This table lists the elastic constant C12, transverse speed of sound and mean nearest-neighbour distance of 8 crystals that contain boron. All values were calculated with PBEsol in the unnamed plane-wave code.

```
crystal     structure  C12 (GPa)  transverse speed of sound (km/s)  mean nearest-neighbour distance (Å)
MoB2         P6_3/mmc      144.8                               5.7                                1.930
LiBS2           I-42d       32.5                               4.0                                2.048
MoB          I4_1/amd      208.3                               5.0                                2.082
GaBP2            P3m1       63.9                               4.4                                2.095
GaB3As4          P3m1       72.7                               3.8                                2.114
Al3B2AsP4         R3m       50.7                               4.4                                2.161
AlCu2BSe4         I-4       66.8                               2.7                                2.195
Al2GaB3Sb6       P3m1       44.5                               2.6                                2.394
```

The mean nearest-neighbour distance and the transverse speed of sound mostly move in opposite directions: a larger mean nearest-neighbour distance usually comes with a lower transverse speed of sound. GaBP2 and LiBS2 are an example where the tendency fails: the mean nearest-neighbour distance of GaBP2 is larger (2.095 Å against 2.048 Å), and still its transverse speed of sound, 4.4 km/s, is higher than the 4.0 km/s found for LiBS2. Al2GaB3Sb6 has the largest mean nearest-neighbour distance in the table, at 2.394 Å. The smallest mean nearest-neighbour distance belongs to MoB2, at 1.930 Å. Not every crystal here is known to be makeable. These calculations cannot show that, and some of the entries exist only on paper.